**Crystals of 5 elements, with mean nearest-neighbour distance and band gap**

Listed: mean nearest-neighbour distance and band gap of 9 crystals of 5 elements, computed with PBEsol in VASP.

| crystal | mean nearest-neighbour distance (Å) | band gap (eV) |
|---|---|---|
| KLaHfNbO6 (F-43m) | 2.173 | 0.0 |
| Ga3In3SbAs2P3 (Cm) | 2.475 | 0.0 |
| Al6Co2Pt2RhRu (I4mm) | 2.527 | 0.0 |
| BaSrTa2N2O4 (I-42m) | 2.174 | 0.4 |
| CaLuScTe2Se2 (P2/m) | 2.777 | 0.4 |
| RbKInAgCl6 (F-43m) | 2.753 | 0.8 |
| TaNbAl2Pb4O12 (I4/mmm) | 2.082 | 1.1 |
| Al6Ga4In2As3P9 (P1) | 2.385 | 1.2 |
| CsRbNaScF6 (F-43m) | 2.264 | 7.1 |

Knowing the mean nearest-neighbour distance of a crystal here says little about its band gap.

With PBEsol, calculated band gaps usually fall below measured values. These calculations do not establish that every crystal listed can be made. Some of them exist only on paper.